# A table of crystals that contain selenium and their mean nearest-neighbour distance, elastic constant C12 and density

This table collects 8 crystals that contain selenium together with their mean nearest-neighbour distance, elastic constant C12 and density. The values come from calculations with r2SCAN, run in GPAW.

```
crystal           mean nearest-neighbour distance (Å)  C12 (GPa)  density (g/cm³)
Cd2TeSe (R3m)                                   2.698         35            5.638
Na3BiSe4 (I-43m)                                2.784         16            4.601
Cs4SeS (R-3m)                                   3.559         10            3.726
Cd3Se2S (I-4m2)                                 2.602         34            5.297
GaAgSe2 (P-4m2)                                 2.491         29            5.598
NaCuSe (P4/nmm)                                 2.686         15            4.875
LaTlSe2 (R-3m)                                  3.111         23            6.438
AlCdAsSe (R3m)                                  2.484         41            4.797
```

The elastic constant C12 and the mean nearest-neighbour distance tend to move in opposite directions: where the elastic constant C12 is higher, the mean nearest-neighbour distance is mostly smaller. Cd2TeSe and GaAgSe2 go against this. With 35 GPa, Cd2TeSe has the higher elastic constant C12 (for GaAgSe2 it is 29 GPa), but the mean nearest-neighbour distance of Cd2TeSe, 2.698 Å, is larger than that of GaAgSe2, 2.491 Å.